The table lists the lattice parameter c and Fermi velocity of 10 crystals of space group P3m1 that contain iridium. All values were calculated with PBE in VASP.

```
crystal   c (Å)  mean Fermi velocity (×10⁵ m/s)
CuAgPtIr  9.150                           3.039
CuAgIrMo  9.060                           5.683
CuAgIrRu  8.996                           4.494
CoCuAgIr  8.833                           3.376
Co2AgIr   8.754                           3.333
TiAlIr    6.523                           2.544
NiIrRu    6.397                           3.602
AlPtIr    6.354                           7.056
NiCuIr    6.284                           2.787
AlCuIr    6.164                           5.655
```

Sorting by lattice parameter c does not sort the Fermi velocity in any clear way.